Computed band gap and surface energy for films with (111) faces

Below are band gap and surface energy of 11 films with (111) faces, calculated with r2SCAN using VASP.

| crystal | crystal structure | film | band gap (eV) | surface energy (J/m²) |
|---|---|---|---|---|
| Rh(111) | fcc | 10.9 Å | 0.00 | 2.260 |
| Pd3Sn(111) | Cu3Au type | 6.9 Å | 0.00 | 1.246 |
| CeAl3(111) | Cu3Au type | 14.9 Å | 0.00 | 1.206 |
| YGa3(111) | Cu3Au type | 9.7 Å | 0.00 | 0.964 |
| CuAu3(111) | Cu3Au type | 9.2 Å | 0.00 | 0.952 |
| PdTe2(111) | Pa-3 | 3.8 Å | 0.00 | 0.608 |
| YSn3(111) | Cu3Au type | 5.4 Å | 0.00 | 0.551 |
| Cs2SeBr6(111) | Fm-3m | 12.3 Å | 2.28 | 0.087 |
| Cs2SnCl6(111) | Fm-3m | 17.9 Å | 3.31 | 0.085 |
| Cs2TeCl6(111) | Fm-3m | 6.0 Å | 3.05 | 0.080 |
| Cs2SnBr6(111) | Fm-3m | 6.2 Å | 2.26 | 0.080 |

The surface energy averages 0.083 J/m² over the 4 crystals that contain caesium and 1.112 J/m² over the rest. A larger band gap usually goes with a lower surface energy. Compare Cs2SnCl6(111) and Cs2SnBr6(111): the band gap of Cs2SnCl6(111) is larger (3.31 eV against 2.26 eV), while its surface energy is higher (0.085 J/m² against 0.080 J/m²).